Density, volume per atom, formation energy and maximum zone-centre phonon frequency without LO shift for crystals that contain titanium: calculated values

Below, the density, volume per atom, formation energy and maximum zone-centre phonon frequency without LO shift are listed for 12 crystals that contain titanium. These values were obtained from calculations with SevenNet-0 in SevenNet 0.13.0.

```
crystal                density (g/cm³)  volume per atom (Å³)  formation energy (eV/atom)  max. phonon at Γ, no LO shift (cm⁻¹)
TiSiO4 (P6_3mc)                    1.9                 20.90                     −2.9599                               1119.62
Ti2CO6 (C222)                      2.4                 15.42                     −2.3827                               1166.63
SrTiAl2O6 (I-42m)                  4.6                 10.21                     −2.8522                                806.52
ZrTiH2 (Pmmm)                      5.1                 11.44                     −0.3935                               1483.49
YTiO3 (R-3c)                       5.2                 11.83                     −3.1819                                583.61
SrTi2SnO6 (P4/mmm)                 5.4                 12.31                     −2.7085                                671.97
NaGdTi2O6 (I-42m)                  5.4                 11.40                     −3.0279                                783.10
TiNb2O6 (P-3m1)                    6.0                 10.18                     −2.5122                                426.78
NaTi2BiO6 (I-42m)                  6.0                 11.67                     −2.4363                                769.77
TiRhAs (half-Heusler)              7.2                 17.28                     −0.8523                                198.02
HfTiN2 (Pmmn)                      9.8                 10.73                     −1.8084                                529.47
TiCo3Rh3W (P-4m2)                 11.3                 13.21                     −0.3119                                199.43
```

The density ranges from 1.9 g/cm³ for TiSiO4 to 11.3 g/cm³ for TiCo3Rh3W. Where the maximum zone-centre phonon frequency without LO shift is higher, the density is mostly lower. An exception is seen with ZrTiH2 and TiSiO4: ZrTiH2 has the higher maximum zone-centre phonon frequency without LO shift (1483.49 cm⁻¹ against 1119.62 cm⁻¹), yet its density (5.1 g/cm³) is higher than that of TiSiO4 (1.9 g/cm³). NaTi2BiO6 and YTiO3 also depart from the tendency. Of the two, the higher maximum zone-centre phonon frequency without LO shift belongs to NaTi2BiO6 (769.77 cm⁻¹ versus 583.61 cm⁻¹), whereas the density of NaTi2BiO6, 6.0 g/cm³, is higher than the 5.2 g/cm³ of YTiO3. It should be kept in mind that these calculations do not establish whether every crystal listed can be made. Some are known only on paper.